Exercise: comparing shear modulus and elastic constant C12 across crystals that contain arsenic

Using PBE as implemented in Quantum ESPRESSO, the shear modulus and elastic constant C12 were calculated for 7 crystals that contain arsenic. The results are shown below.

| crystal | structure | shear modulus (GPa) | C12 (GPa) |
|---|---|---|---|
| AlGaInAs3 | P3m1 | 33 | 36 |
| Sr6BiAsN2 | Fm-3m | 38 | 18 |
| AlAs | wurtzite | 39 | 45 |
| CaAs2O6 | P-31m | 62 | 109 |
| V2MnCoAs2 | R3m | 82 | 126 |
| PtAs2 | Pa-3 | 84 | 61 |
| TiCoAs | half-Heusler | 89 | 117 |

The highest shear modulus in the table is that of TiCoAs, at 89 GPa. At the other end stands AlGaInAs3, with 33 GPa. On the whole, a higher shear modulus goes with a higher elastic constant C12 in this table. Not every pair follows this. Although Sr6BiAsN2 has a higher shear modulus than AlGaInAs3 (38 GPa against 33 GPa), its elastic constant C12 is lower (18 GPa against 36 GPa).